## Computed volume per atom and band gap of selected crystals that contain lithium

The volume per atom and band gap given here for 9 crystals that contain lithium are calculated values (PBEsol, CP2K 2026.2). Unlike the other columns, the mean atomic mass was derived from the formula.

| crystal | structure | mean atomic mass (u) | volume per atom (Å³) | band gap (eV) |
|---|---|---|---|---|
| LiBC | P6_3/mmc | 10 | 7.582 | 0.80 |
| LiInO2 | P4/mmm | 38 | 10.373 | 0.00 |
| LiAlO2 | P4_12_12 | 16 | 10.615 | 4.53 |
| LiGaO2 | Pna2_1 | 27 | 10.912 | 3.08 |
| LiPd2Si | Heusler | 62 | 12.772 | 0.00 |
| LiIn2Ru | Heusler | 84 | 16.880 | 0.00 |
| LiBr | rock salt | 43 | 20.226 | 4.77 |
| LiSbTe2 | R-3m | 96 | 28.145 | 0.43 |
| LiSbTe2 | P4/mmm | 96 | 28.312 | 0.00 |

LiSbTe2 (P4/mmm) has the largest volume per atom of all entries, 28.312 Å³, while LiBC has the smallest volume per atom, 7.582 Å³. With some exceptions, the crystals with a larger volume per atom are also those with a higher mean atomic mass. LiAlO2 and LiInO2 do not follow this trend. LiAlO2 has the larger volume per atom (10.615 Å³ against 10.373 Å³), but its mean atomic mass is lower (16 u against 38 u). The mean volume per atom is 10.633 Å³ over the 3 entries that contain oxygen and 18.986 Å³ over all other entries.

Band gaps calculated with PBEsol are usually smaller than measured values.